Crystals of space group P31m that contain arsenic, with calculated bulk modulus, Young's modulus and lattice parameter c

This entry gives bulk modulus, Young's modulus and lattice parameter c for 7 crystals of space group P31m that contain arsenic. The values come from PET-MAD-S 1.6 calculations in UPET.

| crystal | bulk modulus (GPa) | Young's modulus (GPa) | c (Å) |
|---|---|---|---|
| Al6SbAs3P2 | 68.36 | 100.2 | 6.609 |
| AlGa5As6 | 65.66 | 100.0 | 6.605 |
| Al5GaAs6 | 68.28 | 99.5 | 6.599 |
| Al6Sb3AsP2 | 61.88 | 84.0 | 6.853 |
| Al6Sb3As2P | 60.38 | 82.7 | 6.887 |
| ScAl2Ga3As6 | 64.66 | 73.7 | 6.649 |
| Ga5SbAs6 | 54.40 | 36.9 | 6.669 |

A higher bulk modulus mostly goes with a smaller lattice parameter c in this table. Compare Al6SbAs3P2 with AlGa5As6. Al6SbAs3P2 has the higher bulk modulus (68.36 GPa against 65.66 GPa), but its lattice parameter c is larger (6.609 Å against 6.605 Å). The 4 crystals that contain gallium have a mean lattice parameter c of 6.630 Å. The others have a mean lattice parameter c of 6.783 Å. Al6Sb3As2P has the largest lattice parameter c in the table, 6.887 Å. Al5GaAs6 has the smallest lattice parameter c, 6.599 Å.